Computed minimum direct gaps of crystals that contain sulfur

Calculated minimum direct gaps are given here for 12 crystals that contain sulfur. The method is PBE, and the program is FLEUR MaX-R8.1. Relaxation of the structures was done separately, with LDA. Unlike the other columns, the mean atomic mass follows directly from the formula.

| crystal | structure | minimum direct gap (eV) | mean atomic mass (u) |
|---|---|---|---|
| Zn6SeS5 | P3m1 | 1.9 | 52.63 |
| SrS | rock salt | 2.8 | 59.84 |
| ZrHfS4 | P-4m2 | 0.9 | 66.33 |
| MgHgS2 | R3m | 0.9 | 72.25 |
| Zn2SeS | R3m | 1.7 | 60.45 |
| NaLuS2 | R-3m | 3.1 | 65.52 |
| Mg5SeS4 | I4/mmm | 2.8 | 32.87 |
| Ga2CS | R3m | 1.3 | 45.88 |
| CdS | rock salt | 2.2 | 72.23 |
| CdZnS2 | P-4m2 | 1.6 | 60.48 |
| AlCuSeS | R3m | 0.3 | 50.39 |
| Zn4SeS3 | P3m1 | 1.9 | 54.58 |

No clear link between the minimum direct gap and the mean atomic mass appears in these data.